## Elastic constant C12 and Young's modulus for a set of crystals of three elements

For 8 crystals of three elements we calculated the elastic constant C12 and Young's modulus with PBE, using GPAW 26.7.0, and collected the results in the table below. Unlike the other columns, the mean atomic mass does not come from the calculations but from the formula of each crystal.

<table>
<tr><th>crystal</th><th>structure</th><th>C12 (GPa)</th><th>Young's modulus (GPa)</th><th>mean atomic mass (u)</th></tr>
<tr><td>Sc3InB</td><td>Pm-3m</td><td>36</td><td>135.79</td><td>52.10</td></tr>
<tr><td>RbPbBr3</td><td>cubic perovskite</td><td>6</td><td>19.78</td><td>106.48</td></tr>
<tr><td>CaMoO3</td><td>cubic perovskite</td><td>104</td><td>171.43</td><td>36.80</td></tr>
<tr><td>AlNi2W</td><td>Heusler</td><td>205</td><td>135.44</td><td>82.05</td></tr>
<tr><td>Sc2AlN3</td><td>I4/mmm</td><td>56</td><td>377.79</td><td>26.49</td></tr>
<tr><td>Cs2PtI6</td><td>Fm-3m</td><td>5</td><td>9.66</td><td>135.81</td></tr>
<tr><td>Ta3MoC4</td><td>Pm-3m</td><td>124</td><td>530.17</td><td>85.86</td></tr>
<tr><td>Sc2PCl3</td><td>P4/mmm</td><td>26</td><td>90.69</td><td>37.87</td></tr>
</table>

As a rule, the Young's modulus is higher where the elastic constant C12 is higher. This is a tendency, not a strict law. AlNi2W and Sc2AlN3 are an example where the tendency fails: the elastic constant C12 of AlNi2W is higher (205 GPa against 56 GPa), and still its Young's modulus, 135.44 GPa, is lower than the 377.79 GPa found for Sc2AlN3. AlNi2W has the highest elastic constant C12 in the table, at 205 GPa. The lowest elastic constant C12 belongs to Cs2PtI6, at 5 GPa.